Table of lattice parameter a and lattice parameter b for crystals of space group Aea2 that contain fluorine

For 6 crystals of space group Aea2 that contain fluorine, the lattice parameter a and lattice parameter b were calculated with PBE+U, using VASP, and are listed below.

```
crystal	a (Å)	b (Å)
BaSrFeF6	5.96	5.968
BaSrNiF6	5.96	5.963
BaSrCoF6	5.95	5.955
BaCaMnF6	5.75	5.747
SrCaMnF6	5.62	5.618
SrCaNiF6	5.58	5.583
```

The lattice parameter a and the lattice parameter b tend to rise together: where the lattice parameter a is larger, the lattice parameter b is mostly larger as well. The mean lattice parameter a is 5.65 Å among the 3 crystals that contain calcium and 5.96 Å among the others.

Calculations of this kind do not show whether all of these crystals can be made. Some exist only on paper.